Mean nearest-neighbour distance and surface energy of films that contain selenium: calculated values

The mean nearest-neighbour distance and surface energy of 10 films that contain selenium have been calculated with PET-OMat-S, using UPET. The results are collected in the following table.

```
crystal	crystal structure	film	mean nearest-neighbour distance (Å)	surface energy (J/m²)
Sb4Te5Se(010)	Cm	8.5 Å	2.772	0.2
ScSe(001)	rock salt	21.6 Å	2.703	0.2
Cd3TeSe2(11-20)	P3m1	6.7 Å	2.670	0.2
InCuSe2(11-20)	R3m	8.2 Å	2.464	0.3
Pb3Te2Se(10-10)	P-3m1	15.8 Å	3.039	0.3
PdTeSe(010)	C2/m	4.0 Å	2.515	0.3
Cd5SeS4(11-20)	R3m	6.2 Å	2.524	0.4
Mg2SeS(11-20)	P3m1	8.3 Å	2.444	0.4
BaSeS(010)	Cc	9.8 Å	2.559	0.5
TaSeN(001)	P2_1/c	11.2 Å	2.183	0.9
```

The smallest mean nearest-neighbour distance was calculated for TaSeN(001) and the largest for Pb3Te2Se(10-10), with values of 2.183 Å and 3.039 Å respectively. Where the surface energy is higher, the mean nearest-neighbour distance is mostly smaller. This tendency is not followed by Pb3Te2Se(10-10) and Cd3TeSe2(11-20). Although Pb3Te2Se(10-10) has the higher surface energy (0.3 J/m², compared with 0.2 J/m² for Cd3TeSe2(11-20)), its mean nearest-neighbour distance of 3.039 Å is larger than the 2.670 Å of Cd3TeSe2(11-20).